The densities of states near the Fermi level below are computed values. We got them with LDA in Elk, for 10 crystals that contain calcium. Structures first, then these numbers. The structures were relaxed with PBE. The mean atomic mass is here for reference. It's fixed by the formula, not computed.

```
crystal       structure  DOS within 0.2 eV of the Fermi level (states/eV per atom)  mean atomic mass (u)
CaCoO2           P4/mmm                                                      0.775                 32.75
CaCuO2           P4/mmm                                                      0.186                 33.91
CaPd2Si2         I4/mmm                                                      0.554                 61.82
CaPd2P2          I4/mmm                                                      0.380                 62.97
CaCd          CsCl type                                                      0.680                 76.24
CaPd2Ge2         I4/mmm                                                      0.548                 79.64
CaPd2As2         I4/mmm                                                      0.395                 80.55
CaCdSn2          P4/mmm                                                      0.413                 97.48
Ca3Hg3As2P          P-6                                                      0.379                100.31
CaIr2       cubic Laves                                                      1.015                141.51
```

In this set of crystals, the density of states near the Fermi level and the mean atomic mass don't show a clear connection. For the density of states near the Fermi level, the two ends are CaIr2 at 1.015 states/eV per atom and CaCuO2 at 0.186 states/eV per atom.